### The mean nearest-neighbour distance and surface energy of some films with (100) faces that contain antimony

This table covers 14 films with (100) faces that contain antimony. For each one it gives the mean nearest-neighbour distance and surface energy. We calculated these with PBEsol, using the unnamed plane-wave code.

```json
[
  {"crystal": "LaSbO4(100)", "crystal structure": "Pbcn", "film": "8.1 Å", "mean nearest-neighbour distance (Å)": 2.02, "surface energy (J/m²)": 1.168},
  {"crystal": "LaScSb(100)", "crystal structure": "I4/mmm", "film": "6.7 Å", "mean nearest-neighbour distance (Å)": 3.07, "surface energy (J/m²)": 1.082},
  {"crystal": "PaSb2(100)", "crystal structure": "P4/nmm", "film": "6.4 Å", "mean nearest-neighbour distance (Å)": 3.01, "surface energy (J/m²)": 1.235},
  {"crystal": "Mg2SbN3(100)", "crystal structure": "Cmc2_1", "film": "10.3 Å", "mean nearest-neighbour distance (Å)": 2.00, "surface energy (J/m²)": 1.325},
  {"crystal": "AgSbS(100)", "crystal structure": "Pnma", "film": "18.5 Å", "mean nearest-neighbour distance (Å)": 2.45, "surface energy (J/m²)": 0.273},
  {"crystal": "GaInSb2(100)", "crystal structure": "Pmn2_1", "film": "4.5 Å", "mean nearest-neighbour distance (Å)": 2.66, "surface energy (J/m²)": 0.408},
  {"crystal": "ThSbTe(100)", "crystal structure": "P4/nmm", "film": "4.4 Å", "mean nearest-neighbour distance (Å)": 3.14, "surface energy (J/m²)": 0.787},
  {"crystal": "CaSb2(100)", "crystal structure": "Cmcm", "film": "4.6 Å", "mean nearest-neighbour distance (Å)": 2.96, "surface energy (J/m²)": 0.660},
  {"crystal": "Cu3SbTe4(100)", "crystal structure": "I-42m", "film": "6.0 Å", "mean nearest-neighbour distance (Å)": 2.57, "surface energy (J/m²)": 0.449},
  {"crystal": "AlSb(100)", "crystal structure": "Cmcm", "film": "5.5 Å", "mean nearest-neighbour distance (Å)": 2.70, "surface energy (J/m²)": 0.410},
  {"crystal": "Ga5SbAs2P2(100)", "crystal structure": "Imm2", "film": "8.0 Å", "mean nearest-neighbour distance (Å)": 2.41, "surface energy (J/m²)": 0.682},
  {"crystal": "SrCaSb(100)", "crystal structure": "I4/mmm", "film": "12.1 Å", "mean nearest-neighbour distance (Å)": 3.25, "surface energy (J/m²)": 0.717},
  {"crystal": "InAu3Sb2(100)", "crystal structure": "I4/mmm", "film": "7.9 Å", "mean nearest-neighbour distance (Å)": 2.76, "surface energy (J/m²)": 0.757},
  {"crystal": "ThSb2(100)", "crystal structure": "P4/nmm", "film": "4.4 Å", "mean nearest-neighbour distance (Å)": 2.99, "surface energy (J/m²)": 0.973}
]
```

In the table, the mean nearest-neighbour distance ranges from 2.00 Å for Mg2SbN3(100) to 3.25 Å for SrCaSb(100). So SrCaSb(100) has the largest mean nearest-neighbour distance and Mg2SbN3(100) the smallest mean nearest-neighbour distance. For these crystals, the surface energy does not follow the mean nearest-neighbour distance in any clear way.